The table listed the volume per atom and elastic constant C33 of 6 crystals that contain phosphorus, calculated with PBE in GPAW.

```
crystal   structure  volume per atom (Å³)  C33 (GPa)
BaMg2AsP       P4mm                 29.39       63.3
InP            R-3m                 26.51      131.3
ZnSnP2        I-42d                 23.20      102.3
Al4P2S3       P-6m2                 19.08      124.7
WP          WC type                 14.67      513.7
MoP         WC type                 14.56      479.8
```

- The largest volume per atom was calculated for BaMg2AsP, at 29.39 Å³, and the smallest volume per atom for MoP, at 14.56 Å³.
- A higher elastic constant C33 mostly went together with a smaller volume per atom.
- Not every crystal followed this tendency. InP, with an elastic constant C33 of 131.3 GPa, had a higher elastic constant C33 than ZnSnP2 (102.3 GPa), yet its volume per atom of 26.51 Å³ was larger than the 23.20 Å³ of ZnSnP2.